Computed maximum zone-centre phonon frequency without LO shift, Poisson's ratio and longitudinal speed of sound of crystals of space group Cmm2

Each row of the table is one of 12 crystals of space group Cmm2, and the columns give the maximum zone-centre phonon frequency without LO shift, Poisson's ratio and longitudinal speed of sound. All values come from calculations with MACE-MPA-0, run in MACE 0.3.16.

| crystal | max. phonon at Γ, no LO shift (cm⁻¹) | Poisson's ratio | longitudinal speed of sound (km/s) |
|---|---|---|---|
| Si5Sn2Pb | 370.4 | 0.3491 | 4.2 |
| Si5GeSn2 | 384.9 | 0.3096 | 5.3 |
| Zr2Ta5NbSi4 | 330.1 | 0.2823 | 5.6 |
| Hf2TaIrO8 | 732.9 | 0.3366 | 5.8 |
| TaWMo2 | 225.1 | 0.3369 | 5.8 |
| Hf2NbIrO8 | 699.6 | 0.3390 | 6.1 |
| Hf2VMoO8 | 725.2 | 0.3178 | 6.4 |
| ScHf2NbO8 | 760.2 | 0.2931 | 6.8 |
| HfTiNb2O8 | 607.8 | 0.3323 | 6.9 |
| ZrSiSn2O8 | 773.7 | 0.2764 | 7.5 |
| Ti2GeSnO8 | 760.6 | 0.2759 | 7.8 |
| Si2GeSnO8 | 868.3 | 0.2401 | 8.8 |

The highest maximum zone-centre phonon frequency without LO shift in the table belongs to Si2GeSnO8, at 868.3 cm⁻¹. The lowest belongs to TaWMo2, at 225.1 cm⁻¹. Crystals with a higher longitudinal speed of sound mostly have a higher maximum zone-centre phonon frequency without LO shift as well, though not in every case. Not every pair follows the trend. HfTiNb2O8, whose longitudinal speed of sound is higher than that of Hf2TaIrO8 (6.9 km/s versus 5.8 km/s), has a maximum zone-centre phonon frequency without LO shift of 607.8 cm⁻¹, which is lower than the 732.9 cm⁻¹ found for Hf2TaIrO8. For the 8 crystals in the table that contain oxygen, the maximum zone-centre phonon frequency without LO shift averages 741.0 cm⁻¹, while the remaining crystals average 327.6 cm⁻¹.